Calculated maximum atomic spin moment and elastic constant C12 of crystals of two elements

Calculations with optB86b-vdW in VASP 6.6.1 provide the maximum atomic spin moment and elastic constant C12 of the 6 crystals of two elements gathered in the table below.

| crystal | structure | max. spin moment of an atom (μB) | C12 (GPa) |
|---|---|---|---|
| FePt3 | Cu3Au type | 3.2 | 200.34 |
| FePd | CsCl type | 3.0 | 195.34 |
| FeNi3 | Cu3Au type | 2.8 | 165.67 |
| MnCo | CsCl type | 2.7 | 158.64 |
| CoO | rock salt | 2.3 | 137.52 |
| Ni3Pt | Cu3Au type | 0.7 | 181.26 |

The elastic constant C12 and the maximum atomic spin moment tend to go together: where the elastic constant C12 is higher, the maximum atomic spin moment is mostly larger as well. The tendency does not hold everywhere. Compared with MnCo, Ni3Pt has the higher elastic constant C12 (181.26 GPa against 158.64 GPa) but a maximum atomic spin moment that is smaller, 0.7 μB against 2.7 μB.